Crystals of three elements and their mean nearest-neighbour distance, density of states near the Fermi level and density

The following table contains calculated values: the mean nearest-neighbour distance, density of states near the Fermi level and density of 8 crystals of three elements, obtained with LDA in VASP.

| crystal | mean nearest-neighbour distance (Å) | DOS within 0.2 eV of the Fermi level (states/eV per atom) | density (g/cm³) |
|---|---|---|---|
| ZrTi3Si4 (Pmm2) | 2.58 | 0.46 | 4.83 |
| CoNiSi2 (P4/mmm) | 2.38 | 0.51 | 6.90 |
| NaWO2 (R-3m) | 2.16 | 0.21 | 9.91 |
| CoWSi (P3_112) | 2.46 | 0.78 | 12.04 |
| BeGeAs2 (R3m) | 2.28 | 0.06 | 5.00 |
| PdWGe (P-62m) | 2.46 | 0.66 | 13.72 |
| ZrWGe (Ima2) | 2.65 | 0.52 | 11.47 |
| Zr6FeTe2 (P-62m) | 2.76 | 0.84 | 7.89 |

The mean nearest-neighbour distance is largest for Zr6FeTe2, at 2.76 Å, and smallest for NaWO2, at 2.16 Å. On the whole, the crystals with the higher density of states near the Fermi level are also those with the larger mean nearest-neighbour distance. An exception is CoWSi. Its density of states near the Fermi level of 0.78 states/eV per atom exceeds the 0.52 states/eV per atom of ZrWGe, but its mean nearest-neighbour distance, 2.46 Å, is smaller than that of ZrWGe, 2.65 Å.